Density and mean nearest-neighbour distance for crystals of three elements

9 crystals of three elements, each with its density and mean nearest-neighbour distance. The numbers come from my r2SCAN calculations in the unnamed code.

```
crystal	density (g/cm³)	mean nearest-neighbour distance (Å)
HfSiO4 (F-43m)	3.26	1.671
Lu2SeS (P4/mmm)	9.26	2.744
MgZnO2 (R3m)	4.27	1.969
Li2NbF6 (P-31m)	3.81	1.992
Li9BiSb2 (Immm)	3.97	2.841
Sr3V2O7 (I4/mmm)	5.38	2.082
NiPdGe2 (Pmn2_1)	8.71	2.412
ZrTi2N (Cmmm)	5.51	2.119
Al3AsN2 (I-4m2)	3.72	2.020
```

Where the density is higher, the mean nearest-neighbour distance is mostly larger as well. Compare ZrTi2N and Li9BiSb2. The density of ZrTi2N is higher (5.51 g/cm³ against 3.97 g/cm³), but its mean nearest-neighbour distance, 2.119 Å, is smaller than that of Li9BiSb2, 2.841 Å. Of all entries, Lu2SeS has the highest density (9.26 g/cm³) and HfSiO4 the lowest (3.26 g/cm³).